Band gaps for crystals of three elements

We calculated the band gaps for 12 crystals of three elements with PBEsol+D3(BJ) in GPAW, and the results are listed below. A different method, r2SCAN, was used earlier to relax the crystal structures. The mean atomic mass is worked out from the formula, not from the calculations.

```
crystal   structure  band gap (eV)  mean atomic mass (u)
Al4GaP5         I-4           1.47                  33.3
Si7Sn3C2         Cm           0.00                  48.1
InAlSb2        P3m1           0.32                  96.3
AlGa3P4          Cm           1.48                  45.0
Al4GaN5         I-4           3.25                  24.8
Al2SbAs      Pmn2_1           0.82                  62.7
ZnCd2Te3       Imm2           0.70                 112.2
In2CdSe4        I-4           0.92                  94.0
Al6Sb5As         Cm           1.01                  70.5
MgZn2Te3         Cm           1.24                  89.6
AlIn2P3        Imm2           1.21                  58.3
LiHS         Pmc2_1           3.34                  13.3
```

The band gap and the mean atomic mass tend to move in opposite directions: where the band gap is larger, the mean atomic mass is mostly lower. The trend is not followed by In2CdSe4 and Si7Sn3C2. The band gap of In2CdSe4 is larger (0.92 eV, against 0.00 eV for Si7Sn3C2), while the mean atomic mass of In2CdSe4, at 94.0 u, is higher than the 48.1 u of Si7Sn3C2. The largest band gap belongs to LiHS (3.34 eV), and the smallest to Si7Sn3C2 (0.00 eV).